**Crystals of space group Cmm2 compared by densities**

Below you'll find densities for 10 crystals of space group Cmm2. These are calculated values (PBE, run in VASP 6.6.1). The mean atomic mass doesn't come out of the calculations at all. It is fixed by the formula.

| crystal | mean atomic mass (u) | density (g/cm³) |
|---|---|---|
| Be2B3 | 10 | 2.0 |
| Li3MgCl3 | 22 | 1.8 |
| RbH3 | 22 | 2.5 |
| TiRuC4N4 | 25 | 3.1 |
| Be2SbP3 | 39 | 2.4 |
| Ga2SeS3 | 52 | 2.9 |
| Zn4SeS3 | 55 | 4.3 |
| P3Te | 55 | 3.9 |
| GeAs4 | 74 | 3.7 |
| RbCd2Br4 | 90 | 3.3 |

Broadly, the crystals with a higher mean atomic mass are the ones with a higher density, though there are exceptions. A case that breaks the pattern is RbCd2Br4. Its mean atomic mass is higher than that of Zn4SeS3 (90 u vs. 55 u), and still its density is lower, 3.3 g/cm³ against 4.3 g/cm³ for Zn4SeS3. For RbCd2Br4 the atoms are heavier than for Zn4SeS3, but the volume per atom is larger as well (45.0 Å³ against 21.0 Å³). Density is the ratio of mass to volume, and here the volume wins, so RbCd2Br4 ends up less dense. The highest density here belongs to Zn4SeS3, at 4.3 g/cm³. The lowest density belongs to Li3MgCl3, at 1.8 g/cm³.